# Calculated values of maximum atomic spin moment, substitution energy and density of states near the Fermi level for iron-doped crystals

For 10 iron-doped crystals, the maximum atomic spin moment, substitution energy and density of states near the Fermi level were calculated with r2SCAN using the unnamed plane-wave code. The results are tabulated below.

| crystal | crystal structure | defect | max. spin moment of an atom (μB) | substitution energy (eV) | DOS within 0.4 eV of the Fermi level (states/eV per atom) |
|---|---|---|---|---|---|
| NbCuPd6 | P4/mmm | Fe-doped, cell of 32 atoms | 3.66 | -0.226 | 0.64 |
| Al | fcc | Fe-doped, cell of 36 atoms | 2.40 | -0.143 | 0.38 |
| MnAl | P4/mmm | Fe-doped, cell of 32 atoms | 2.98 | 0.164 | 0.51 |
| Ni9Sn2Sb | P4/mmm | Fe-doped, cell of 48 atoms | 2.78 | 0.642 | 0.62 |
| Ni2Ge | P6_3/mmc | Fe-doped, cell of 36 atoms | 2.15 | 0.759 | 0.55 |
| Cu3Sn | P6_3/mmc | Fe-doped, cell of 24 atoms | 3.21 | 0.825 | 0.31 |
| LuCu5 | F-43m | Fe-doped, cell of 24 atoms | 3.25 | 1.139 | 0.62 |
| InPd | CsCl type | Fe-doped, cell of 32 atoms | 3.37 | 1.173 | 0.37 |
| Cd3Pd | Cu3Au type | Fe-doped, cell of 32 atoms | 2.92 | 1.969 | 0.34 |
| Al4SbP3 | R3m | Fe-doped, cell of 32 atoms | 3.41 | 1.977 | 0.13 |

Where the density of states near the Fermi level was higher, the substitution energy was usually lower. Fe-doped LuCu5 and Fe-doped Al went against this tendency. Fe-doped LuCu5 had the higher density of states near the Fermi level (0.62 states/eV per atom against 0.38 states/eV per atom), yet its substitution energy (1.139 eV) was higher than that of Fe-doped Al (-0.143 eV).

Each defect was neutral. Its energy was referenced to the pure elements, with which atoms were exchanged.